**Calculated values: maximum zone-centre phonon frequency without LO shift, volume per atom and elastic constant C13 of crystals of space group P3m1**

The table lists the maximum zone-centre phonon frequency without LO shift, volume per atom and elastic constant C13 of 7 crystals of space group P3m1, calculated with PET-OMat-S in UPET.

```json
[
  {"crystal": "HfWB", "max. phonon at Γ, no LO shift (cm⁻¹)": 639, "volume per atom (Å³)": 14.835, "C13 (GPa)": 116.4},
  {"crystal": "HfTaNb4N6", "max. phonon at Γ, no LO shift (cm⁻¹)": 560, "volume per atom (Å³)": 11.154, "C13 (GPa)": 224.6},
  {"crystal": "Li3Cu3AsP", "max. phonon at Γ, no LO shift (cm⁻¹)": 473, "volume per atom (Å³)": 13.821, "C13 (GPa)": 18.3},
  {"crystal": "ScAlP2", "max. phonon at Γ, no LO shift (cm⁻¹)": 377, "volume per atom (Å³)": 23.508, "C13 (GPa)": 55.9},
  {"crystal": "SiGe4Sn", "max. phonon at Γ, no LO shift (cm⁻¹)": 366, "volume per atom (Å³)": 25.201, "C13 (GPa)": 24.9},
  {"crystal": "CdHg4S5", "max. phonon at Γ, no LO shift (cm⁻¹)": 271, "volume per atom (Å³)": 26.845, "C13 (GPa)": 35.5},
  {"crystal": "NiPdBiSb", "max. phonon at Γ, no LO shift (cm⁻¹)": 204, "volume per atom (Å³)": 20.366, "C13 (GPa)": 78.0}
]
```

Among the crystals listed, HfWB has the highest maximum zone-centre phonon frequency without LO shift, at 639 cm⁻¹, and NiPdBiSb the lowest maximum zone-centre phonon frequency without LO shift, at 204 cm⁻¹. As the maximum zone-centre phonon frequency without LO shift increases, the volume per atom tends to decrease. Take SiGe4Sn and NiPdBiSb. The maximum zone-centre phonon frequency without LO shift of SiGe4Sn is higher, 366 cm⁻¹ against 204 cm⁻¹, but its volume per atom, 25.201 Å³, is larger than that of NiPdBiSb, 20.366 Å³.